The table below listed the band gap and electron affinity of 6 films that contain sulfur, all calculated with LDA in SIESTA. Before these calculations, the crystal structures had been relaxed with PBEsol.

| crystal | crystal structure | film | band gap (eV) | electron affinity (eV) |
|---|---|---|---|---|
| Na2SO4(010) | Fddd | 9.8 Å | 4.370 | 2.321 |
| Cu2SnS3(010) | Cc | 11.4 Å | 0.196 | 4.908 |
| Na3LiS4(11-20) | P-6m2 | 4.3 Å | 1.597 | 2.343 |
| GaCuS2(11-20) | P3m1 | 7.5 Å | 1.181 | 4.306 |
| Ge2TeS(010) | Cm | 8.0 Å | 0.748 | 4.222 |
| HfSO(001) | P2_13 | 5.6 Å | 2.499 | 3.324 |

Reading down the column, we found the largest band gap for Na2SO4(010) (4.370 eV) and the smallest band gap for Cu2SnS3(010) (0.196 eV). The table showed a tendency for the band gap to be smaller in crystals whose electron affinity was larger. One exception was GaCuS2(11-20). Its electron affinity of 4.306 eV was larger than the 4.222 eV of Ge2TeS(010), but its band gap of 1.181 eV was larger than the 0.748 eV of Ge2TeS(010).